The following table gives calculated mean nearest-neighbour distance and density for 8 crystals that contain oxygen. The calculations used PBE as implemented in VASP. The mean atomic mass is not a calculated result but follows directly from the chemical formula.

```
crystal,mean nearest-neighbour distance (Å),density (g/cm³),mean atomic mass (u)
Sc4ZrTi2O12 (R-3),2.0138,4.2,29
InFeH2O4 (Pm),1.4308,5.1,30
SnSiO4 (P2_1/c),1.8327,5.8,35
Cs2TiGe3O9 (P6_3/m),1.9594,4.6,45
TiAlBi2O6 (Fm-3m),2.0821,8.4,59
LiLaHf3PbO9 (P3m1),2.0868,8.0,69
PrBrO (P4/nmm),2.6355,5.5,79
Tl2CuPb2O6 (I4/mmm),2.1184,9.5,89
```

Crystals with a higher mean atomic mass generally have a larger mean nearest-neighbour distance as well. Take SnSiO4 and Sc4ZrTi2O12. The mean atomic mass of SnSiO4 is higher, 35 u against 29 u, but its mean nearest-neighbour distance, 1.8327 Å, is smaller than that of Sc4ZrTi2O12, 2.0138 Å. The mean nearest-neighbour distance ranges from 1.4308 Å for InFeH2O4 to 2.6355 Å for PrBrO. Calculations with PBE typically overestimate volumes somewhat, which leads to densities slightly below measured ones. Such calculations leave open whether each of these crystals can be synthesized. Some of them have been described only theoretically.